# Computed net spin moment per atom and band gap of crystals of four elements

We calculate the net spin moment per atom and band gap of 10 crystals of four elements with PBE in CP2K and collect the values in the table below. All structures were relaxed with r2SCAN before these calculations. The mean atomic mass does not come from the calculations. It follows from the formula.

```
crystal    structure  net moment per atom (μB)  mean atomic mass (u)  band gap (eV)
Ti2TaVO8          Cm                      0.17                 37.97            0.3
La2TiFeO6       Amm2                      0.40                 47.75            0.8
KNaNiF4         I4mm                      0.00                 28.11            2.0
ZrTi2VO8          Cm                      0.08                 30.49            0.4
La2ScFeO6        R-3                      0.50                 47.46            0.7
La2FeBiO6        R-3                      0.50                 63.86            0.2
CaMgNi4O8        I-4                      0.29                 30.51            0.2
Sr2NiWO6        I4/m                      0.20                 51.38            1.3
Ca2NiWO6        I4/m                      0.20                 41.87            1.0
BaTiFe2O6         R3                      0.00                 39.29            0.9
```

Compare ZrTi2VO8 and CaMgNi4O8: similar mean atomic masses (30.49 u, 30.51 u), clearly different net spin moments per atom (0.08 μB, 0.29 μB). A higher mean atomic mass tends to go with a larger net spin moment per atom. Sr2NiWO6 and La2ScFeO6 go against this tendency: Sr2NiWO6 has the higher mean atomic mass (51.38 u against 47.46 u), yet its net spin moment per atom is smaller (0.20 μB against 0.50 μB). BaTiFe2O6 and CaMgNi4O8 form one more exception. BaTiFe2O6 has the higher mean atomic mass, 39.29 u against 30.51 u, but the net spin moment per atom of BaTiFe2O6, at 0.00 μB, is smaller than the 0.29 μB we find for CaMgNi4O8.